## Net spin moment per atom, density, density of states near the Fermi level and mean nearest-neighbour distance of crystals of two elements: calculated values

For 6 crystals of two elements, the net spin moment per atom, density, density of states near the Fermi level and mean nearest-neighbour distance were computed with r2SCAN in the unnamed code, and the results appear in the table.

```
crystal,structure,net moment per atom (μB),density (g/cm³),DOS within 0.2 eV of the Fermi level (states/eV per atom),mean nearest-neighbour distance (Å)
FeCo,CsCl type,2.4,8.3,0.3,2.4588
FeSn,P6/mmm,1.2,7.9,0.5,2.6785
FeCo2,I4/mmm,2.1,8.6,0.7,2.4503
TiSi2,fluorite,0.2,3.3,0.7,2.5662
ThFe2,cubic Laves,1.3,10.9,1.2,2.7965
DyAl2,cubic Laves,1.6,5.9,2.0,2.9406
```

Broadly, the crystals with the higher densities of states near the Fermi level were also those with the larger mean nearest-neighbour distances. Not every pair followed this tendency. FeCo2 had the higher density of states near the Fermi level (0.7 states/eV per atom against 0.5 states/eV per atom for FeSn), yet its mean nearest-neighbour distance was smaller: 2.4503 Å against 2.6785 Å. Among these crystals, DyAl2 had the largest mean nearest-neighbour distance, at 2.9406 Å, and FeCo2 the smallest, at 2.4503 Å.